Data set: density, shear modulus, bulk modulus and static permittivity of crystals that contain germanium

Included here are 12 crystals that contain germanium, each with its density, shear modulus, bulk modulus and static permittivity. The calculations were carried out in VASP at the PBEsol level.

| crystal | density (g/cm³) | shear modulus (GPa) | bulk modulus (GPa) | static relative permittivity |
|---|---|---|---|---|
| GeC (wurtzite) | 5.9 | 154.04 | 185.77 | 10.96 |
| Ge5SnN8 (I-4) | 5.9 | 84.13 | 168.81 | 14.03 |
| Zn3SiGe2C3S3 (P31m) | 4.8 | 77.81 | 124.05 | 11.39 |
| ScNbGe2O8 (I-4m2) | 5.1 | 85.19 | 206.57 | 18.53 |
| SiGe5N8 (R-3m) | 6.2 | 179.33 | 244.36 | 14.85 |
| BaSr2Al3Ge3H3 (R3) | 4.4 | 41.12 | 51.86 | 20.32 |
| ZnGeO2 (Pm) | 5.0 | 17.86 | 30.70 | 14.47 |
| Si3GeSn2N8 (R3m) | 5.9 | 151.40 | 232.24 | 15.20 |
| Zr2GeSnO8 (Cmm2) | 5.9 | 97.89 | 207.13 | 32.52 |
| Si2GeSnO8 (P2) | 5.7 | 131.09 | 252.98 | 14.36 |
| PbGeO3 (C2/m) | 7.9 | 18.81 | 77.70 | 17.41 |
| ZnGeSn2O6 (R3) | 6.5 | 51.90 | 164.34 | 38.65 |

Sorting the table by shear modulus shows that the bulk modulus is mostly higher where the shear modulus is higher, though not in every case. The trend does not hold for GeC and Zr2GeSnO8. Although GeC has the higher shear modulus of the two (154.04 GPa versus 97.89 GPa), its bulk modulus of 185.77 GPa is lower than that of Zr2GeSnO8 (207.13 GPa).